# Computed elastic constant C33, Debye temperature and longitudinal speed of sound for crystals that contain indium

The table that follows reports the elastic constant C33, Debye temperature and longitudinal speed of sound of 8 crystals that contain indium, each calculated with r2SCAN in VASP.

```
crystal     structure  C33 (GPa)  elastic Debye temperature (K)  longitudinal speed of sound (km/s)
In2AgAsSe2      I-4m2       67.8                         193.89                               3.699
In2SbAs         P-4m2       71.9                         220.29                               3.849
LaIn2Sn        P4/mmm       83.5                         212.16                               3.538
Al2InBiAs2       P3m1      110.4                         240.99                               4.090
In2BAsP2        I-4m2      150.2                         337.52                               5.195
AlIn2N3         I-4m2      215.6                         483.68                               6.545
Sc5InN6        P4/mmm      357.4                         795.31                               8.970
ScAlInN3         P3m1      466.9                         709.42                               8.212
```

- Among these crystals, ScAlInN3 has the highest elastic constant C33 at 466.9 GPa, while In2AgAsSe2 has the lowest at 67.8 GPa.
- There is a broad tendency for the elastic constant C33 to be higher in crystals whose Debye temperature is higher.
- An exception is In2SbAs: its Debye temperature is higher than that of LaIn2Sn (220.29 K against 212.16 K), yet its elastic constant C33 is lower (71.9 GPa against 83.5 GPa).